**Computed density and mean nearest-neighbour distance for crystals that contain chromium**

Listed here are density and mean nearest-neighbour distance for 6 crystals that contain chromium. The values were obtained from calculations with PET-OMAD-S+D3(BJ) in UPET. No calculation is involved in the mean atomic mass, which is fixed by the formula.

| crystal | density (g/cm³) | mean atomic mass (u) | mean nearest-neighbour distance (Å) |
|---|---|---|---|
| CrO3 (Ama2) | 3.0 | 25 | 1.610 |
| CrMoO6 (Pm) | 3.6 | 30 | 1.661 |
| CrWO6 (Pm) | 4.8 | 41 | 1.677 |
| CrTeO6 (Pm) | 4.0 | 34 | 1.734 |
| CrSi2 (P6_422) | 5.3 | 36 | 2.429 |
| Cr2MoSi6 (C222) | 5.8 | 41 | 2.438 |

- Where the mean nearest-neighbour distance is larger, the density is usually higher too.
- An exception is seen for CrTeO6 and CrWO6: CrTeO6 has the larger mean nearest-neighbour distance of the two (1.734 Å against 1.677 Å), yet its density is lower (4.0 g/cm³ against 4.8 g/cm³).
- At the top of the range in mean nearest-neighbour distance stands Cr2MoSi6 with 2.438 Å. At the bottom stands CrO3 with 1.610 Å.
- A similar mean nearest-neighbour distance, 1.661 Å for CrMoO6 and 1.677 Å for CrWO6, is accompanied by a clearly different density: 3.6 g/cm³ and 4.8 g/cm³ respectively.